# Calculated minimum direct gap, mean nearest-neighbour distance and energy above the bulk for single layers that contain bromine

For 7 single layers that contain bromine, the table gives the minimum direct gap, mean nearest-neighbour distance and energy above the bulk as calculated with PBE+D3(BJ) in the unnamed plane-wave code.

```
crystal	minimum direct gap (eV)	mean nearest-neighbour distance (Å)	energy above the bulk (J/m²)
Ti4BrN4Cl3	0.6	2.16	0.27
Ti2BrN2Cl	0.6	2.17	0.28
Sc2Br3F3	3.2	2.29	0.18
Nb2SeS3Br4	1.4	2.43	0.28
MoPBr	0.3	2.51	0.97
In2Bi2As3Br3	0.8	2.73	0.42
Bi2I5Br	2.6	3.02	0.19
```

The minimum direct gap is largest for Sc2Br3F3 and smallest for MoPBr: 3.2 eV against 0.3 eV. Crystals with a larger minimum direct gap mostly have a lower energy above the bulk. The tendency fails for Nb2SeS3Br4 against Ti4BrN4Cl3: the minimum direct gap of Nb2SeS3Br4 is larger (1.4 eV versus 0.6 eV), and still its energy above the bulk is higher (0.28 J/m² versus 0.27 J/m²).